### Table of net spin moment per atom, longitudinal speed of sound, elastic constant C12 and minimum optical phonon frequency for crystals that contain manganese

We ran PBEsol calculations in the unnamed code on 7 crystals that contain manganese, and the table shows the resulting net spin moment per atom, longitudinal speed of sound, elastic constant C12 and minimum optical phonon frequency.

\begin{tabular}{lrrrrr}
\hline
crystal & structure & net moment per atom (μB) & longitudinal speed of sound (km/s) & C12 (GPa) & min. optical phonon at Γ (cm⁻¹) \\
\hline
MnCoOsSi & F-43m & 1.0 & 5.985 & 226.0 & 198.9 \\
MnPt3 & Cu3Au type & 1.0 & 4.614 & 200.0 & 125.0 \\
MnCo2Ge & Heusler & 1.2 & 6.357 & 183.8 & 223.6 \\
Mn4FeCo3 & P4/mmm & 1.9 & 6.626 & 183.8 & 122.9 \\
MnNiSn & P6\_3/mmc & 1.1 & 4.654 & 140.1 & 79.6 \\
MnAl2Ir & P4/mmm & 0.4 & 6.029 & 82.9 & 117.8 \\
MnInGe & P4/nmm & 0.7 & 4.470 & 81.0 & 79.4 \\
\hline
\end{tabular}

The minimum optical phonon frequency ranges from 79.4 cm⁻¹ for MnInGe up to 223.6 cm⁻¹ for MnCo2Ge. On the whole, the minimum optical phonon frequency follows the elastic constant C12: where the elastic constant C12 is higher, the minimum optical phonon frequency tends to be higher too. MnPt3 and MnCo2Ge break the pattern: MnPt3 has the higher elastic constant C12 of the two (200.0 GPa versus 183.8 GPa), and still its minimum optical phonon frequency (125.0 cm⁻¹) is lower than that of MnCo2Ge (223.6 cm⁻¹). Taken as a group, the 3 crystals that contain cobalt have a mean minimum optical phonon frequency of 181.8 cm⁻¹, the others one of 100.5 cm⁻¹.